Calculated volume per atom, formation energy and maximum atomic spin moment for crystals of space group Pmm2

For 7 crystals of space group Pmm2, we calculated the volume per atom, formation energy and maximum atomic spin moment with rev-vdW-DF2 in VASP 6.6.1, and the results are collected below. The mean atomic mass is not a calculated result. It follows directly from the chemical formula.

```
crystal    mean atomic mass (u)  volume per atom (Å³)  formation energy (eV/atom)  max. spin moment of an atom (μB)
Cr2TeI2O                   83.6                25.285                      −0.534                               3.3
MnCuTeSe                   81.3                22.121                      −0.152                               3.3
Cr2SeI2O                   75.5                23.725                      −0.712                               3.1
Cr4S3I4O                   69.0                24.137                      −0.807                               3.0
Cr2SI2O                    67.6                22.948                      −0.889                               3.0
CuSnO2                     53.6                16.121                      −0.963                               0.4
TiNiBr2O2                  49.7                17.692                      −1.744                               1.4
```

The formation energy is highest for MnCuTeSe and lowest for TiNiBr2O2, at −0.152 eV/atom and −1.744 eV/atom respectively. Broadly speaking, crystals whose formation energy is higher mostly have a higher mean atomic mass too.

This does not hold for MnCuTeSe and Cr2TeI2O. The formation energy of MnCuTeSe is higher (−0.152 eV/atom against −0.534 eV/atom), but its mean atomic mass of 81.3 u is lower than the 83.6 u of Cr2TeI2O. The formation energy increases step by step along Cr2SI2O −0.889 eV/atom, Cr2SeI2O −0.712 eV/atom, Cr2TeI2O −0.534 eV/atom, in which one element is replaced by the one below it in the same group.